# Computed maximum zone-centre phonon frequency without LO shift and formation energy of crystals of space group P3m1

For 7 crystals of space group P3m1, we calculated the maximum zone-centre phonon frequency without LO shift and formation energy with PBEsol in the unnamed plane-wave code, and the results are collected below. Unlike the other columns, the mean atomic mass comes straight from the formula rather than from the calculations.

```json
[
  {"crystal": "GeSn2Pb5", "max. phonon at Γ, no LO shift (cm⁻¹)": 168.41, "mean atomic mass (u)": 168.3, "formation energy (eV/atom)": 0.29},
  {"crystal": "Ge7Pb", "max. phonon at Γ, no LO shift (cm⁻¹)": 266.73, "mean atomic mass (u)": 89.5, "formation energy (eV/atom)": 0.12},
  {"crystal": "TaVSi", "max. phonon at Γ, no LO shift (cm⁻¹)": 412.24, "mean atomic mass (u)": 86.7, "formation energy (eV/atom)": 0.04},
  {"crystal": "AlGa5Sb6", "max. phonon at Γ, no LO shift (cm⁻¹)": 320.30, "mean atomic mass (u)": 92.2, "formation energy (eV/atom)": -0.12},
  {"crystal": "AlCuIr2", "max. phonon at Γ, no LO shift (cm⁻¹)": 344.63, "mean atomic mass (u)": 118.7, "formation energy (eV/atom)": -0.12},
  {"crystal": "MgCo3O4", "max. phonon at Γ, no LO shift (cm⁻¹)": 571.90, "mean atomic mass (u)": 33.1, "formation energy (eV/atom)": -1.09},
  {"crystal": "MgHfN2", "max. phonon at Γ, no LO shift (cm⁻¹)": 677.42, "mean atomic mass (u)": 57.7, "formation energy (eV/atom)": -1.44}
]
```

Of all the entries, MgHfN2 comes out with the highest maximum zone-centre phonon frequency without LO shift (677.42 cm⁻¹) and GeSn2Pb5 with the lowest maximum zone-centre phonon frequency without LO shift (168.41 cm⁻¹). A higher maximum zone-centre phonon frequency without LO shift tends to go with a lower formation energy, although not in every case. Comparing TaVSi and AlGa5Sb6 shows an exception. The maximum zone-centre phonon frequency without LO shift is higher for TaVSi (412.24 cm⁻¹) than for AlGa5Sb6 (320.30 cm⁻¹). The formation energy, however, is higher for TaVSi (0.04 eV/atom) than for AlGa5Sb6 (-0.12 eV/atom).